The table lists 6 sheets that contain platinum with their band gap and mean nearest-neighbour distance. We calculate all values with WC in GPAW.

| crystal | band gap (eV) | mean nearest-neighbour distance (Å) |
|---|---|---|
| TiPtTe2Se2 | 0.000 | 2.56 |
| PtTeS | 0.000 | 2.52 |
| ZrPtSnSe6 | 0.692 | 2.56 |
| ZrPtS4 | 0.715 | 2.44 |
| HfPtS4 | 0.807 | 2.43 |
| PtSnS4 | 1.191 | 2.42 |

Crystals with a larger mean nearest-neighbour distance mostly have a smaller band gap. An exception is ZrPtSnSe6 against PtTeS. Its mean nearest-neighbour distance is larger (2.56 Å against 2.52 Å), yet its band gap is larger (0.692 eV against 0.000 eV).